## Crystals of space group P3m1 that contain phosphorus: formation energy, volume per atom and density

The table below lists the formation energy, volume per atom and density of 12 crystals of space group P3m1 that contain phosphorus, as calculated with PBEsol in VASP. Unlike the other columns, the mean atomic mass is obtained from the formula alone and not from the calculations.

| crystal | formation energy (eV/atom) | volume per atom (Å³) | density (g/cm³) | mean atomic mass (u) |
|---|---|---|---|---|
| In2TlP3 | -0.0591 | 25.97 | 5.6 | 88 |
| TaWMo3P5 | -0.7463 | 14.43 | 9.3 | 81 |
| TaVMoP3 | -0.8806 | 14.21 | 8.2 | 70 |
| Ga3Sb2P | -0.1457 | 25.65 | 5.2 | 81 |
| In6As3P2N | -0.0550 | 25.00 | 5.5 | 82 |
| AlIn5PN5 | -0.1416 | 15.98 | 6.1 | 59 |
| Al2GaInP4 | -0.4107 | 21.53 | 3.5 | 45 |
| Al5BP2N4 | -0.9621 | 12.10 | 3.0 | 22 |
| ScGaIn2P4 | -0.3872 | 24.11 | 4.0 | 59 |
| Al2B6AsP7 | -0.1982 | 13.51 | 3.2 | 26 |
| B8PN7 | -0.9646 | 6.58 | 3.4 | 13 |
| In6AsP5 | -0.1971 | 25.85 | 4.9 | 77 |

Crystals with a higher mean atomic mass tend, on the whole, to have a higher density as well. One departure from this pattern concerns Ga3Sb2P and AlIn5PN5. The mean atomic mass of Ga3Sb2P is higher (81 u against 59 u), while its density is lower (5.2 g/cm³ against 6.1 g/cm³). Although its atoms are heavier, Ga3Sb2P is the less dense of the two, because they take up more room: a volume per atom of 25.65 Å³ against 15.98 Å³ for AlIn5PN5. TaWMo3P5 and In6As3P2N have nearly the same mean atomic mass, 81 u and 82 u, yet differ clearly in density, with 9.3 g/cm³ against 5.5 g/cm³. Of the crystals listed, 3 contain boron. Their density averages 3.2 g/cm³, while the remaining crystals average 5.8 g/cm³. Among the crystals listed, TaWMo3P5 has the highest density, at 9.3 g/cm³, and Al5BP2N4 the lowest, at 3.0 g/cm³.